For 12 point defects in crystals that contain phosphorus I computed the maximum shift of a host atom, defect formation energy and maximum gap near the Fermi level using r2SCAN as implemented in VASP. The values are collected below.

| crystal | crystal structure | defect | max. shift of a host atom (Å) | defect formation energy (eV) | max. gap near the Fermi level (eV) |
|---|---|---|---|---|---|
| Al5AsP4 | I-4 | Al-on-As antisite, cell of 40 atoms | 0.173 | 4.4 | 0.51 |
| GaBP2 | R3m | P-on-B antisite, cell of 28 atoms | 0.375 | 1.6 | 0.60 |
| CsP2H5O8 | P-1 | O vacancy (site 7 of 8), cell of 31 atoms | 1.054 | 3.6 | 6.42 |
| BPO4 | I-4 | Li interstitial, cell of 31 atoms | 0.084 | 2.8 | 8.04 |
| GaIn3P4 | P-43m | H interstitial, cell of 33 atoms | 0.576 | 1.8 | 1.11 |
| Al2Ga3As4P | R3m | P-on-Al antisite (next to 1 As and 3 P), cell of 30 atoms | 0.098 | 3.3 | 0.49 |
| Al12Sb2AsP9 | Cm | P-on-Al antisite (site 8 of 8), cell of 24 atoms | 0.137 | 3.4 | 0.21 |
| AlGaIn2AsP3 | Amm2 | P-on-As antisite, cell of 32 atoms | 0.059 | -0.1 | 1.21 |
| Cu3PSe4 | Pmn2_1 | Se vacancy (site 3 of 3), cell of 31 atoms | 0.680 | 1.6 | 0.39 |
| Al2AsP | Pm | P vacancy (site 1 of 3), cell of 23 atoms | 0.355 | 4.6 | 0.68 |
| B6P | R-3m | B interstitial, cell of 29 atoms | 0.326 | 5.7 | 0.72 |
| Al3InSb2AsP | Pmm2 | Al-on-In antisite, cell of 32 atoms | 0.138 | -0.3 | 0.89 |

As far as I can tell, the maximum gap near the Fermi level and the defect formation energy vary independently in this table. Of all entries, the Li interstitial in BPO4 comes out with the largest maximum gap near the Fermi level (8.04 eV), while the P-on-Al antisite in Al12Sb2AsP9 has the smallest (0.21 eV). All defects here are neutral. Their energies refer to exchanging atoms with the pure elements.